Calculated density, minimum direct gap and volume per atom of crystals that contain oxygen

Calculated values of the density, minimum direct gap and volume per atom for 17 crystals that contain oxygen are summarized below. The calculations used SCAN as implemented in GPAW. Only the mean atomic mass is not a computed quantity here, as it is determined by the formula. It should be kept in mind that these calculations do not establish whether every crystal listed can be made. Some exist only on paper.

\begin{tabular}{lrrrr}
\hline
crystal & mean atomic mass (u) & density (g/cm³) & minimum direct gap (eV) & volume per atom (Å³) \\
\hline
SrHfO3 (R3m) & 63 & 7.499 & 4.666 & 13.9 \\
KPO3 (R3m) & 24 & 2.385 & 3.931 & 16.4 \\
PbTiO3 (P4mm) & 61 & 7.676 & 3.067 & 13.1 \\
KNbO3 (P4mm) & 36 & 4.648 & 3.030 & 12.9 \\
Hf2Si2SO7 (Cm) & 46 & 6.364 & 4.159 & 12.1 \\
Lu2O3 (P-3m1) & 80 & 10.509 & 4.422 & 12.6 \\
ZrSO (half-Heusler) & 46 & 4.883 & 1.954 & 15.8 \\
GeO2 (P4\_2/mnm) & 35 & 6.227 & 2.277 & 9.3 \\
LiScO2 (P-6m2) & 21 & 3.071 & 3.522 & 11.3 \\
HfPbO3 (cubic perovskite) & 87 & 10.279 & 2.780 & 14.0 \\
BaTiO3 (Amm2) & 47 & 5.925 & 3.120 & 13.1 \\
Si3GeO8 (C2) & 24 & 2.788 & 5.447 & 14.1 \\
Sr2HfPbO6 (I4/m) & 66 & 7.754 & 3.028 & 14.1 \\
AlAgO2 (P6\_3/mmc) & 42 & 6.284 & 3.013 & 11.0 \\
CsKSnH6O6 (R3) & 26 & 3.742 & 4.417 & 11.6 \\
Ca3ZnO4 (Pm-3m) & 31 & 4.034 & 1.719 & 12.8 \\
CsNbO3 (P4mm) & 55 & 5.112 & 2.955 & 17.8 \\
\hline
\end{tabular}

Within this table, the minimum direct gap and the mean atomic mass show no clear relation. The values of the minimum direct gap span a range between Ca3ZnO4, at 1.719 eV, and Si3GeO8, at 5.447 eV. With almost equal minimum direct gaps (4.422 eV for Lu2O3, 4.417 eV for CsKSnH6O6), the two crystals still differ distinctly in mean atomic mass: 80 u against 26 u.